# Mean nearest-neighbour distance, minimum direct gap and ionisation energy in a set of films with (11-20) faces

I calculated the mean nearest-neighbour distance, minimum direct gap and ionisation energy of 14 films with (11-20) faces with r2SCAN in VASP and list the results in the table below.

```
crystal             crystal structure    film  mean nearest-neighbour distance (Å)  minimum direct gap (eV)  ionisation energy (eV)
Sc3AlN4(11-20)                   R-3m   4.7 Å                               2.0620                      0.3                     3.5
In2SbAs(11-20)                    R3m   6.7 Å                               2.6872                      0.8                     5.0
Ga3In2SbAs4(11-20)                R3m   6.3 Å                               2.4997                      0.8                     5.1
BaCd2P2(11-20)                  P-3m1   6.7 Å                               2.7186                      0.8                     3.9
Cs2O(11-20)                      R-3m  12.4 Å                               2.7234                      1.2                     2.1
CaCuSb(11-20)                P6_3/mmc   4.4 Å                               2.6407                      1.3                     4.3
B2PN(11-20)                       R3m   8.6 Å                               1.6329                      1.3                     5.0
CdHgSeS(11-20)                    R3m   8.6 Å                               2.5355                      1.4                     5.9
Al2GaAs3(11-20)                  P3m1  10.1 Å                               2.4369                      1.4                     5.5
Al2PN(11-20)                     P3m1   8.6 Å                               1.9716                      1.6                     5.2
Zn2TeSe(11-20)                    R3m   6.2 Å                               2.4545                      2.2                     5.7
Al2InPN2(11-20)                  P3m1   3.5 Å                               1.9153                      2.5                     5.9
LiNbO3(11-20)                     R3c   5.1 Å                               1.8529                      4.0                     6.6
CsAsF6(11-20)                     R-3   7.4 Å                               1.9131                      6.7                     9.8
```

I find the largest minimum direct gap for CsAsF6(11-20) and the smallest for Sc3AlN4(11-20), at 6.7 eV and 0.3 eV respectively. As a rule, though not without exceptions, the crystals with a higher ionisation energy are also those whose minimum direct gap is larger. An exception: Ga3In2SbAs4(11-20) has a higher ionisation energy than CaCuSb(11-20) (5.1 eV against 4.3 eV), yet its minimum direct gap of 0.8 eV is smaller than the 1.3 eV of CaCuSb(11-20). Likewise, the ionisation energy of In2SbAs(11-20) (5.0 eV) is higher than that of Cs2O(11-20) (2.1 eV), while the minimum direct gap of In2SbAs(11-20) (0.8 eV) is smaller than that of Cs2O(11-20) (1.2 eV).